Crystals that contain rhodium: shear modulus, Debye temperature, Drude plasma energy and elastic constant C33

Below are the shear modulus, Debye temperature, Drude plasma energy and elastic constant C33 of 9 crystals that contain rhodium. All values come from calculations with r2SCAN in the unnamed plane-wave code.

| crystal | shear modulus (GPa) | elastic Debye temperature (K) | Drude plasma energy (eV) | C33 (GPa) |
|---|---|---|---|---|
| TiAl2Rh (P3m1) | 61 | 444.9 | 3.8 | 260.10 |
| TiAl2Rh (P-6m2) | 78 | 498.7 | 4.7 | 265.53 |
| Al2NiRh (P4/mmm) | 90 | 509.1 | 5.4 | 253.78 |
| AgRh2Ru (P3m1) | 77 | 348.4 | 5.8 | 324.38 |
| PtRhMo2 (P4mm) | 95 | 359.8 | 5.9 | 405.25 |
| AlRh (NiAs type) | 74 | 427.9 | 6.7 | 355.00 |
| AgRhRu2 (P3m1) | 97 | 390.4 | 6.9 | 352.13 |
| RhRu3 (P-6m2) | 177 | 524.6 | 7.5 | 628.63 |
| PtRhIr2 (P4mm) | 170 | 400.0 | 7.8 | 488.01 |

Of all entries, PtRhIr2 shows the highest Drude plasma energy and TiAl2Rh (P3m1) the lowest, with 7.8 eV and 3.8 eV respectively. The Drude plasma energy and the elastic constant C33 tend to rise together: crystals with a higher Drude plasma energy mostly show a higher elastic constant C33. With a Drude plasma energy of 6.9 eV, AgRhRu2 exceeds PtRhMo2 (5.9 eV) in this respect, yet the elastic constant C33 of AgRhRu2, 352.13 GPa, is lower than that of PtRhMo2, 405.25 GPa. On average, the Drude plasma energy is 5.2 eV for the 4 crystals that contain aluminium and 6.8 eV for the rest.